## Films with (001) faces: ionisation energy and band gap

This memo covers 16 films with (001) faces. Their ionisation energy and band gap were calculated with SIESTA 5.4.2 using PBE, and the results are tabulated below. The crystal structures were relaxed beforehand with PBEsol.

| crystal | crystal structure | film | ionisation energy (eV) | band gap (eV) |
|---|---|---|---|---|
| Pb3Te2Se(001) | Immm | 20.1 Å | 4.43 | 0.165 |
| KNa2SbS4(001) | I-42m | 11.7 Å | 5.88 | 2.241 |
| Si3Ge2(001) | C2/m | 10.6 Å, H-capped | 4.73 | 1.132 |
| Zn3W3S4O8(001) | – | 7 Å, S at the surface | 6.78 | 1.893 |
| ZrGeO4(001) | I4_1/a | 5.3 Å | 7.19 | 3.600 |
| CaMoO4(001) | I4_1/a | 11.3 Å | 7.16 | 3.210 |
| Sc3Ga2N5(001) | C2/m | 19.7 Å | 5.09 | 1.092 |
| Mg6SiGe2(001) | Immm | 20.2 Å | 3.65 | 0.381 |
| ZrO2(001) | P2_1/c | 10.4 Å | 6.84 | 3.507 |
| Al2O3(001) | C2/m | 16.4 Å | 6.62 | 2.897 |
| MgTa2O6(001) | P4_2/mnm | 18.4 Å | 7.30 | 2.696 |
| Ca3AsN(001) | Pnma | 10.0 Å | 1.26 | 0.752 |
| MnWO4(001) | P2/c | 10.0 Å | 5.12 | 0.984 |
| TiGeO4(001) | P-42_1m | 17.6 Å | 5.37 | 1.434 |
| ZrS2(001) | P2_1/c | 9.3 Å | 5.24 | 1.050 |
| LiBr(001) | – | 14 Å, Li at the surface | 6.50 | 5.306 |

A higher ionisation energy tends to go with a larger band gap, although not in every case. Compare MgTa2O6(001) with LiBr(001): ionisation energy 7.30 eV against 6.50 eV, band gap 2.696 eV against 5.306 eV. Here the higher ionisation energy comes with a smaller band gap, contrary to the tendency. Of the crystals listed, MgTa2O6(001) has the highest ionisation energy (7.30 eV) and Ca3AsN(001) the lowest (1.26 eV). Splitting the table, the 8 crystals that contain oxygen give a mean ionisation energy of 6.55 eV and the others 4.60 eV.